# Results for films that contain molybdenum: mean nearest-neighbour distance and surface energy

For 11 films that contain molybdenum, the mean nearest-neighbour distance and surface energy were calculated with EAM using LAMMPS 22 Jul 2025. The results are tabulated below.

```
crystal       crystal structure    film  mean nearest-neighbour distance (Å)  surface energy (J/m²)
WMo5(100)                  C2/m  11.5 Å                                2.684                  2.546
Ta2W2Mo(010)                 Cm   6.7 Å                                2.722                  2.286
TiMo(001)                P2_1/m  15.2 Å                                2.693                  1.678
TaMo(100)                  Cmmm   6.4 Å                                2.740                  2.493
WMo2(001)                  Fmmm  19.9 Å                                2.726                  2.060
WMo3(0001)                 R-3m   3.7 Å                                2.586                  2.860
Ti3Mo4(110)                C2/m  12.7 Å                                2.726                  2.062
TaWMo(11-20)               P3m1  11.3 Å                                2.733                  2.291
W2Mo(110)                  C2/m   9.0 Å                                2.701                  2.842
W5Mo(010)                  Cmmm  20.2 Å                                2.731                  2.616
TaW2Mo(010)                Cmm2  11.3 Å                                2.735                  2.327
```

The largest mean nearest-neighbour distance in the table was found for TaMo(100), at 2.740 Å. The smallest mean nearest-neighbour distance was that of WMo3(0001), at 2.586 Å. No clear relation between the surface energy and the mean nearest-neighbour distance was seen in this table.